Below are calculated surface energy and electron affinity for 11 films with (110) faces. The calculations used LDA and ran in GPAW 26.7.0.

| crystal | crystal structure | film | surface energy (J/m²) | electron affinity (eV) |
|---|---|---|---|---|
| ZrO2(110) | I4_1/amd | 4.2 Å | 2.02 | 2.8 |
| CuPN2(110) | I-42d | 6.2 Å | 1.95 | 4.4 |
| SiO2(110) | I-4 | 12.3 Å | 1.84 | 4.3 |
| MgO(110) | zinc blende | 8.0 Å | 1.57 | 2.9 |
| SnS2(110) | I-42d | 9.5 Å | 0.70 | 5.1 |
| CdSe(110) | rock salt | 4.0 Å | 0.51 | 4.6 |
| ZrSnS4(110) | Imma | 10.2 Å | 0.47 | 5.3 |
| ZnTe(110) | zinc blende | 10.6 Å | 0.44 | 3.6 |
| Sb4Te5Se(110) | C2/m | 7.1 Å | 0.40 | 4.5 |
| K2Se3(110) | Cmc2_1 | 17.9 Å | 0.30 | 3.7 |
| KNaH2(110) | P4/mmm | 12.8 Å | 0.16 | 1.5 |

In this set, the surface energy does not track the electron affinity. The two seem unrelated.